Here we turn to 11 films that contain sulfur, whose ionisation energy, minimum direct gap and electron affinity were calculated with SCAN. All calculations were made in VASP 6.6.1, and the table below sets out the results. The structures used here are not relaxed with the present method but had been relaxed earlier with r2SCAN.

```
crystal         crystal structure    film  ionisation energy (eV)  minimum direct gap (eV)  electron affinity (eV)
Cd2HgTe2S(010)               Imm2   6.7 Å                    5.32                     1.17                    4.14
Zr2HfS6(10-10)              P-3m1   8.1 Å                    6.77                     1.61                    5.21
Cd2HgS3(11-20)               P3m1   6.2 Å                    5.99                     1.67                    4.32
TlS(101)                   I4/mcm   5.1 Å                    5.17                     1.68                    3.55
RbKS3(100)                 Cmc2_1  14.7 Å                    4.82                     1.70                    3.12
CdS(10-10)               wurtzite  14.3 Å                    6.22                     1.72                    4.50
AgGaS2(110)                 I-42d   6.1 Å                    6.19                     2.33                    3.87
YbS(001)                rock salt   8.5 Å                    5.16                     2.52                    2.64
InAgS2(010)                Pna2_1   4.1 Å                    6.19                     2.53                    3.88
ZnS(10-10)               wurtzite  13.1 Å                    6.24                     2.75                    3.49
SrS(110)                rock salt   4.2 Å                    4.80                     3.16                    1.64
```

As a broad tendency, the crystals with the larger electron affinity are also those with the higher ionisation energy, but the tendency admits exceptions. The tendency does not hold for Cd2HgTe2S(010) and ZnS(10-10). Here the crystal with the larger electron affinity, Cd2HgTe2S(010) (4.14 eV against 3.49 eV), has the lower ionisation energy: 5.32 eV against 6.24 eV. For TlS(101) the electron affinity is 3.55 eV, for ZnS(10-10) it is 3.49 eV, hardly different. The ionisation energy of the two, 5.17 eV and 6.24 eV, differs clearly. The highest ionisation energy in the table belongs to Zr2HfS6(10-10) (6.77 eV), the lowest to SrS(110) (4.80 eV).